For 12 crystals that contain antimony, the maximum zone-centre phonon frequency without LO shift and density were calculated with r2SCAN using VASP 6.6.1, and the results are collected in the following table.

| crystal | structure | max. phonon at Γ, no LO shift (cm⁻¹) | density (g/cm³) |
|---|---|---|---|
| InSbAsN | P3m1 | 457.3 | 6.0 |
| AlBSb2 | R3m | 554.5 | 4.9 |
| Al2SbAs | P-4m2 | 365.9 | 4.0 |
| Ga2InSb3 | I-4m2 | 216.3 | 5.5 |
| SrHfSb2Se2 | P4mm | 180.3 | 7.2 |
| GaSb | wurtzite | 225.1 | 5.5 |
| TiCoSb | half-Heusler | 262.1 | 7.6 |
| AlInSbAs | Pmm2 | 329.4 | 4.9 |
| In4Sb3P | P-43m | 274.4 | 5.4 |
| Mg2AgSb | Heusler | 188.7 | 5.4 |
| Ga3Sb2As | I-4m2 | 244.2 | 5.5 |
| BiSbO4 | Cmmm | 715.9 | 7.7 |

BiSbO4 has the highest density in the table, 7.7 g/cm³, and Al2SbAs the lowest density, 4.0 g/cm³. Comparing maximum zone-centre phonon frequency without LO shift with density across the table reveals no clear pattern. A mean density of 4.6 g/cm³ is found for the 3 crystals that contain aluminium, compared with 6.2 g/cm³ for the others.